Log entry, crystals of two elements: minimum optical phonon frequency, maximum zone-centre phonon frequency without LO shift and band gap

This table holds the minimum optical phonon frequency, maximum zone-centre phonon frequency without LO shift and band gap for 15 crystals of two elements. None of it is measured: the numbers were computed with r2SCAN+D3(BJ)-ATM, using the unnamed plane-wave code.

| crystal | structure | min. optical phonon at Γ (cm⁻¹) | max. phonon at Γ, no LO shift (cm⁻¹) | band gap (eV) |
|---|---|---|---|---|
| InTe | P6_3/mmc | 15 | 205.78 | 0.7 |
| AlAs | wurtzite | 76 | 368.55 | 2.1 |
| SnO2 | P4_2/mnm | 114 | 769.59 | 1.8 |
| ThO2 | fluorite | 274 | 453.69 | 4.9 |
| SnS2 | CdI2 type | 209 | 344.97 | 1.8 |
| HgO | P3_221 | 39 | 593.99 | 1.7 |
| Ta2S5 | C2/c | 48 | 464.14 | 0.6 |
| MgCl2 | R-3m | 161 | 350.90 | 6.5 |
| GeO2 | I-42d | 153 | 933.90 | 4.6 |
| GeO2 | Pbcn | 201 | 826.66 | 2.9 |
| HfO2 | P2_1/c | 116 | 773.63 | 4.6 |
| BaO2 | I4/mmm | 173 | 911.04 | 2.7 |
| ZnO | wurtzite | 91 | 550.41 | 1.2 |
| SnO2 | Pbcn | 145 | 749.55 | 2.1 |
| Li2O | antifluorite | 475 | 557.07 | 5.8 |

There is a rough trend in the table: a larger band gap mostly comes with a higher minimum optical phonon frequency. For HfO2 and SnS2 the rule breaks down. The band gap is 4.6 eV for HfO2 and 1.8 eV for SnS2, while the minimum optical phonon frequency is 116 cm⁻¹ for HfO2 and 209 cm⁻¹ for SnS2, so the minimum optical phonon frequency of HfO2 is lower. The largest band gap belongs to MgCl2, with 6.5 eV, and the smallest band gap to Ta2S5, with 0.6 eV.